## A survey of crystals of space group I4_1/amd: computed density and volume per atom

Gathered in the table are 14 crystals of space group I4_1/amd, together with their density and volume per atom as calculated with VASP 6.6.1 using HSE06. Mean atomic masses are included for reference and follow from the formulas rather than from any calculation.

```
crystal  mean atomic mass (u)  density (g/cm³)  volume per atom (Å³)
SiO2                     20.0            3.911                   8.5
HfSiO4                   45.1            7.024                  10.7
MgHfN2                   57.7            8.692                  11.0
HfGeO4                   52.5            7.605                  11.5
ScVO4                    26.6            3.771                  11.7
CaHfN2                   61.6            8.000                  12.8
CaCu2O2                  39.8            4.948                  13.4
ZrO2                     41.1            4.782                  14.3
BiVO4                    54.0            6.270                  14.3
SrCu2O2                  49.3            5.505                  14.9
BaLi2O2                  36.6            3.868                  15.7
BaCu2O2                  59.3            5.904                  16.7
HfSiS4                   55.8            4.492                  20.6
HfSiSe4                  87.1            5.955                  24.3
```

The density spans the range from 3.771 g/cm³ for ScVO4 to 8.692 g/cm³ for MgHfN2. Taken together, the entries show the density growing with the mean atomic mass in most cases, so that a higher mean atomic mass mostly goes with a higher density. One pair that goes against it is BaCu2O2 and HfGeO4. Although BaCu2O2 has the higher mean atomic mass, 59.3 u compared with 52.5 u, its density of 5.904 g/cm³ is lower than the 7.605 g/cm³ of HfGeO4. The heavier atoms of BaCu2O2 are more than offset by the larger space each occupies, 16.7 Å³ compared with 11.5 Å³ for HfGeO4, and this is why BaCu2O2 is the less dense of the two. In the sequence CaCu2O2 4.948 g/cm³, SrCu2O2 5.505 g/cm³, BaCu2O2 5.904 g/cm³, which differs only in one element taken from successive rows of a group, the density increases monotonically.